We calculated the mean nearest-neighbour distance and minimum optical phonon frequency of 14 crystals that contain oxygen with SevenNet-l3i5 in SevenNet 0.13.0, and the results are listed below. The mean atomic mass is not a result of the calculations. It follows directly from the formula.

| crystal | structure | mean atomic mass (u) | mean nearest-neighbour distance (Å) | min. optical phonon at Γ (cm⁻¹) |
|---|---|---|---|---|
| WAsO5 | Pnma | 48.4 | 1.758 | -477.08 |
| ScTiO3 | R-3c | 28.2 | 2.023 | -228.43 |
| ZrAl2PbO6 | I-42m | 44.8 | 2.015 | -209.48 |
| ZrPb4O6 | R-3c | 92.4 | 2.284 | -129.68 |
| Na4VAlO6 | F222 | 22.2 | 2.030 | -111.80 |
| Zr2VWO8 | Cmmm | 45.4 | 2.026 | -100.48 |
| ZrRuPb2O6 | Amm2 | 70.3 | 2.099 | -44.51 |
| HfWO5 | Pmn2_1 | 63.2 | 1.918 | -32.41 |
| Ba3HfPb2O9 | P4/mmm | 76.6 | 2.309 | 48.28 |
| ZnCd3Sn2O8 | Pm | 54.9 | 2.130 | 54.79 |
| TiAl2PbO6 | P-3m1 | 40.5 | 1.922 | 56.43 |
| Mg2Hf3O8 | P6_3mc | 54.8 | 2.063 | 58.28 |
| Sr2MnAlO6 | P4/mmm | 35.3 | 2.081 | 109.05 |
| Mg4SiGeO8 | P3m1 | 23.3 | 1.823 | 131.61 |

No crystal here goes above the minimum optical phonon frequency of Mg4SiGeO8, which is 131.61 cm⁻¹, or below that of WAsO5, which is -477.08 cm⁻¹. For these crystals, the minimum optical phonon frequency and the mean nearest-neighbour distance appear to vary independently of each other.

A quick reminder about the phonon frequencies listed here: a negative entry marks an imaginary frequency, and that tells us the structure is not stable in this form.